The table below listed the Grüneisen parameter, bulk modulus and shear modulus of 9 crystals that contain indium, all calculated with r2SCAN in VASP.

| crystal | structure | Grüneisen parameter at 300 K | bulk modulus (GPa) | shear modulus (GPa) |
|---|---|---|---|---|
| Ga3InN4 | Cm | 0.81 | 177 | 92 |
| InPd3 | Cu3Au type | 2.54 | 162 | 43 |
| In2Ru | Fddd | 2.24 | 130 | 54 |
| InAu2 | I4/mmm | 3.16 | 100 | 13 |
| In2Pd | antifluorite | 2.00 | 90 | 27 |
| GaInCu2Se4 | I-4 | 1.01 | 64 | 27 |
| InAs | zinc blende | 0.67 | 57 | 29 |
| In3SbAsP | Cm | 0.63 | 55 | 28 |
| InSe | Pnnm | 0.22 | 25 | 18 |

The table showed a tendency for the Grüneisen parameter to be larger in crystals whose bulk modulus was higher. Comparing Ga3InN4 with InAu2 gave a counterexample. The bulk modulus of Ga3InN4, 177 GPa, was higher than that of InAu2, 100 GPa, whereas its Grüneisen parameter, 0.81, was smaller than the 3.16 found for InAu2. The Grüneisen parameter was largest for InAu2 and smallest for InSe, with values of 3.16 and 0.22.